This table covers 8 crystals of space group P-6m2 that contain selenium. It shows formation energy, density of states near the Fermi level and lattice parameter a. These were computed with rVV10, using the unnamed code. Mean atomic mass comes from the formula alone. No calculation is needed.

\begin{tabular}{lrrrr}
\hline
crystal & formation energy (eV/atom) & DOS within 0.2 eV of the Fermi level (states/eV per atom) & a (Å) & mean atomic mass (u) \\
\hline
GePbSe2 & -0.1852 & 0.2 & 3.95 & 109.44 \\
HgSnSe2 & -0.0801 & 0.2 & 4.32 & 119.31 \\
MoSnSe4 & -0.2249 & 0.3 & 3.59 & 88.42 \\
CdSnSe2 & -0.2833 & 0.4 & 4.30 & 97.27 \\
TaWSe4 & -0.5848 & 0.5 & 3.43 & 113.45 \\
CdGeSe2 & -0.1745 & 0.5 & 4.23 & 85.75 \\
TaMnTe2Se2 & -0.3913 & 0.7 & 3.58 & 108.17 \\
TaCrTe2Se2 & -0.3561 & 0.8 & 3.57 & 107.68 \\
\hline
\end{tabular}

HgSnSe2 has the largest lattice parameter a, at 4.32 Å. TaWSe4 has the smallest, at 3.43 Å. There is a tendency here. A higher formation energy mostly means a larger lattice parameter a. GePbSe2 and CdSnSe2 are one exception. The formation energy of GePbSe2 is higher (-0.1852 eV/atom against -0.2833 eV/atom). But its lattice parameter a is smaller (3.95 Å against 4.30 Å). The mean lattice parameter a is 3.53 Å for the 3 crystals that contain tantalum, and 4.08 Å for the others.